## Calculated maximum gap near the Fermi level, distance to the site's neighbours and change in volume per atom for zirconium-doped crystals

The numbers below are calculated, not measured. They give maximum gap near the Fermi level, distance to the site's neighbours and change in volume per atom for 9 zirconium-doped crystals, from r2SCAN runs in VASP.

```
crystal   crystal structure                      defect  max. gap near the Fermi level (eV)  mean distance to neighbours (Å)  change in volume (%)
HfSiO4                 Cmmm  Zr-doped, cell of 24 atoms                                2.30                             2.07                   0.6
Ta2O5                  Cmmm  Zr-doped, cell of 28 atoms                                2.81                             2.09                   1.6
HfSn3O8                Pmmm  Zr-doped, cell of 24 atoms                                2.54                             2.10                   0.8
K2NbBiO6              Fm-3m  Zr-doped, cell of 40 atoms                                0.72                             2.11                   0.2
Hf2CN4                P-3m1  Zr-doped, cell of 28 atoms                                2.74                             2.12                   0.4
HfO2                 Pca2_1  Zr-doped, cell of 24 atoms                                4.75                             2.16                   0.5
Sc5GaN6                C2/m  Zr-doped, cell of 36 atoms                                0.81                             2.23                   0.3
La2O3                 P-3m1  Zr-doped, cell of 30 atoms                                4.07                             2.27                  -2.6
ThPdSn         half-Heusler  Zr-doped, cell of 24 atoms                                0.45                             2.80                  -2.1
```

If you sort by distance to the site's neighbours, the change in volume per atom mostly drops as you go. A larger distance to the site's neighbours tends to mean a smaller change in volume per atom. Zr-doped HfO2 and Zr-doped K2NbBiO6 go against this. Zr-doped HfO2 has the larger distance to the site's neighbours of the two (2.16 Å against 2.11 Å), but its change in volume per atom is larger: 0.5 % against 0.2 %.